# Calculated band gaps for crystals of space group P-6m2

For 8 crystals of space group P-6m2, we calculated the band gaps with PBE+D3(BJ), using VASP 6.6.1. The results are collected in the following table. The mean atomic mass in the table is not a calculated result. It follows directly from the formula.

```json
[
  {"crystal": "Ti3Al", "band gap (eV)": 0.0, "mean atomic mass (u)": 42.6},
  {"crystal": "Y2Ge3", "band gap (eV)": 0.0, "mean atomic mass (u)": 79.1},
  {"crystal": "BP", "band gap (eV)": 0.6, "mean atomic mass (u)": 20.9},
  {"crystal": "CsTa2S4", "band gap (eV)": 0.0, "mean atomic mass (u)": 89.0},
  {"crystal": "BN", "band gap (eV)": 4.3, "mean atomic mass (u)": 12.4},
  {"crystal": "ScSF", "band gap (eV)": 1.1, "mean atomic mass (u)": 32.0},
  {"crystal": "RbCdCO3F", "band gap (eV)": 1.7, "mean atomic mass (u)": 39.6},
  {"crystal": "CrO2", "band gap (eV)": 0.2, "mean atomic mass (u)": 28.0}
]
```

Crystals with a higher mean atomic mass mostly have a smaller band gap. This does not hold for RbCdCO3F and BP. The mean atomic mass of RbCdCO3F is higher (39.6 u against 20.9 u), but its band gap of 1.7 eV is larger than the 0.6 eV of BP.